## A table of mean nearest-neighbour distance, density, density of states near the Fermi level and formation energy for crystals that contain copper

This table brings together 9 crystals that contain copper and their mean nearest-neighbour distance, density, density of states near the Fermi level and formation energy. The numbers come from PBEsol calculations run in VASP 6.6.1.

| crystal | structure | mean nearest-neighbour distance (Å) | density (g/cm³) | DOS within 0.2 eV of the Fermi level (states/eV per atom) | formation energy (eV/atom) |
|---|---|---|---|---|---|
| Co5Cu3 | R-3m | 2.4707 | 9.4 | 1.1 | 0.1460 |
| MgCu3O4 | P3m1 | 1.9319 | 5.1 | 0.9 | -1.0061 |
| Co2NiCu | P-6m2 | 2.4381 | 9.4 | 0.9 | 0.0765 |
| Zr2CuPt | P4/mmm | 2.8231 | 10.5 | 0.9 | -0.5497 |
| GaCu2AgSe4 | I-42m | 2.3948 | 5.9 | 0.6 | -0.2495 |
| CuAuBi | P4/nmm | 2.6997 | 13.4 | 0.4 | 0.0552 |
| KCuF3 | cubic perovskite | 2.1660 | 4.1 | 0.3 | -2.1074 |
| Al4CuPt | Cmmm | 2.5221 | 6.1 | 0.3 | -0.3354 |
| CuHgPt2 | Heusler | 2.7142 | 17.6 | 0.3 | 0.0289 |

The density and the mean nearest-neighbour distance mostly go up together in this table: a higher density usually comes with a larger mean nearest-neighbour distance. Co2NiCu goes against this: its density is higher than that of Al4CuPt (9.4 g/cm³ against 6.1 g/cm³), yet its mean nearest-neighbour distance is smaller (2.4381 Å against 2.5221 Å). No crystal here goes above the mean nearest-neighbour distance of Zr2CuPt, which is 2.8231 Å, or below that of MgCu3O4, which is 1.9319 Å.